Results for sulfur vacancies: maximum shift of a host atom, outward shift of the neighbours, gap between filled and empty levels and defect formation energy

For 8 sulfur vacancies, the maximum shift of a host atom, outward shift of the neighbours, gap between filled and empty levels and defect formation energy were calculated in the unnamed code at the r2SCAN+D3(BJ) level and are listed in the table.

```
crystal     crystal structure                                     defect  max. shift of a host atom (Å)  mean outward shift of neighbours (Å)  gap between filled and empty levels (eV)  defect formation energy (eV)
Sn2SeS3                 P-3m1                S vacancy, cell of 35 atoms                            0.6                                 0.063                                       0.7                         2.225
RbInS2                 I4/mcm                S vacancy, cell of 31 atoms                            0.2                                −0.200                                       1.8                         2.978
Mo4Te3S5                 P3m1  S vacancy (site 4 of 5), cell of 35 atoms                            0.1                                 0.044                                       0.0                         3.690
WMoS4                      Pm  S vacancy (site 2 of 4), cell of 35 atoms                            0.1                                −0.020                                       0.6                         3.346
Mo4TeSe4S3                 Pm  S vacancy (site 3 of 3), cell of 23 atoms                            0.1                                −0.027                                       0.2                         3.666
WMoSe2S2                   Pm  S vacancy (site 2 of 4), cell of 23 atoms                            0.1                                −0.048                                       0.5                         3.639
WSeS                    P-6m2  S vacancy (site 2 of 2), cell of 47 atoms                            0.0                                −0.041                                       0.4                         3.867
La3SO3                    R-3                S vacancy, cell of 27 atoms                            0.0                                −0.013                                       0.3                         5.564
```

Of all entries, the S vacancy in RbInS2 reaches the largest gap between filled and empty levels with 1.8 eV, while the S vacancy in Mo4Te3S5 stays at 0.0 eV, the smallest value listed. There is a general tendency for the gap between filled and empty levels to be smaller in crystals where the defect formation energy is higher. The tendency does not hold for the S vacancy in WSeS and the S vacancy in Mo4TeSe4S3. With a defect formation energy of 3.867 eV against 3.666 eV, the S vacancy in WSeS still has a gap between filled and empty levels of 0.4 eV, which is larger than the 0.2 eV of the S vacancy in Mo4TeSe4S3. Among the 4 crystals that contain molybdenum, the gap between filled and empty levels averages 0.3 eV. The other crystals average 0.8 eV.

The defects are neutral, and their energies are for atoms exchanged with the pure elements.